This table covers 7 films with (110) faces. Listed are minimum direct gap, ionisation energy and electron affinity, calculated at the SCAN level with VASP 6.6.1. Geometries come from an earlier relaxation with LDA.

```
crystal       crystal structure                     film  minimum direct gap (eV)  ionisation energy (eV)  electron affinity (eV)
AlAgTe2(110)              I-42d                   13.2 Å                     1.79                   5.503                    3.90
Ta2O5(110)                 Cmmm                   11.0 Å                     3.26                   6.815                    3.97
GaSb(110)           zinc blende                   12.8 Å                     0.82                   4.559                    4.08
ZnSnSb2(110)              I-42d                    4.4 Å                     0.89                   4.826                    4.40
MgCd3O4(110)                  –  14 Å, Mg at the surface                     0.70                   5.361                    4.66
BP(110)             zinc blende                    9.5 Å                     1.75                   5.798                    5.08
CdO(110)                      –  14 Å, Cd at the surface                     0.46                   5.915                    5.46
```

Crystals with a larger minimum direct gap mostly have a smaller electron affinity. BP(110) and GaSb(110) do not fit this pattern. Minimum direct gap is larger for BP(110) (1.75 eV against 0.82 eV), while its electron affinity is larger (5.08 eV against 4.08 eV).